### Mean nearest-neighbour distance and surface energy in films with (010) faces, computed values

Below are mean nearest-neighbour distance and surface energy for 15 films with (010) faces. All numbers come from PET-OMat-S calculations run in UPET 0.3.1.

```
crystal          crystal structure    film  mean nearest-neighbour distance (Å)  surface energy (J/m²)
SrCaSi(010)                   Pnma   9.8 Å                                2.997                    0.6
PdGe(010)                     Pnma   3.6 Å                                2.517                    0.8
Al3Ag(010)                    R-3m   5.8 Å                                2.713                    0.8
GaFe2N3(010)                  Imm2   9.4 Å                                1.803                    1.5
NbAl(010)                     Cmmm  12.9 Å                                2.794                    1.6
ScVSi2(010)                 Pmc2_1  15.1 Å                                2.487                    1.6
W2MoSi4Ge2(010)               C2/m   9.1 Å                                2.566                    1.8
Sc3CoC4(010)                  Immm   6.4 Å                                1.813                    2.1
CrAlB3(010)                     Cm   8.8 Å                                1.902                    2.3
Fe3Co(010)                    Immm   5.9 Å                                2.425                    2.4
MnFe2(010)                    Cmmm   6.0 Å                                2.407                    2.5
TaNbN2(010)                   Pmm2  10.3 Å                                2.169                    2.6
Nb2WMo3(010)                  Cmm2   6.8 Å                                2.713                    2.7
W2Mo3(010)                    Fmmm   4.4 Å                                2.578                    2.8
NbW3(010)                     Cmmm   9.0 Å                                2.712                    3.0
```

Between GaFe2N3(010) (1.803 Å) and SrCaSi(010) (2.997 Å) lies the whole spread of mean nearest-neighbour distance in this table. Here the mean nearest-neighbour distance gives no useful hint about the surface energy. With mean nearest-neighbour distances of 2.566 Å and 2.578 Å, W2MoSi4Ge2(010) and W2Mo3(010) are close, but their surface energies of 1.8 J/m² and 2.8 J/m² are not.